### Crystals of space group R-3m: calculated maximum atomic spin moments

Here we look at 15 crystals of space group R-3m. Their maximum atomic spin moments, as listed below, are results of calculations with PBEsol, performed in VASP. Unlike the other columns, the mean atomic mass does not come from the calculations but from the formula of each crystal.

| crystal | max. spin moment of an atom (μB) | mean atomic mass (u) |
|---|---|---|
| CaCo4O8 | 0.431 | 31.1 |
| Mg2Ti3GaO8 | 0.541 | 27.9 |
| Ni3Cu | 0.608 | 59.9 |
| FePdO2 | 1.048 | 48.6 |
| Li3Ni3TeO8 | 1.268 | 30.2 |
| Co6Cu | 1.597 | 59.6 |
| MnCuS2 | 1.980 | 45.7 |
| MnPdO2 | 2.134 | 48.3 |
| CsCoCl3 | 2.476 | 59.6 |
| KCrS2 | 2.907 | 38.8 |
| Mn2CdNi4Si | 3.304 | 60.6 |
| LiHoSe2 | 3.693 | 82.5 |
| MnSe | 4.066 | 67.0 |
| LiGdSe2 | 6.773 | 80.5 |
| RbGdS2 | 6.776 | 76.7 |

Of the crystals in the table, RbGdS2 has the largest maximum atomic spin moment, 6.776 μB, and CaCo4O8 has the smallest, 0.431 μB. Broadly speaking, the mean atomic mass increases with the maximum atomic spin moment in this set, so that a larger maximum atomic spin moment generally means a higher mean atomic mass.

The tendency does not hold for every pair. Compare KCrS2 and Ni3Cu: KCrS2 has the larger maximum atomic spin moment (2.907 μB against 0.608 μB), while its mean atomic mass is lower (38.8 u against 59.9 u). The 3 crystals that contain selenium have a mean maximum atomic spin moment of 4.844 μB, while the others have a mean of 2.089 μB.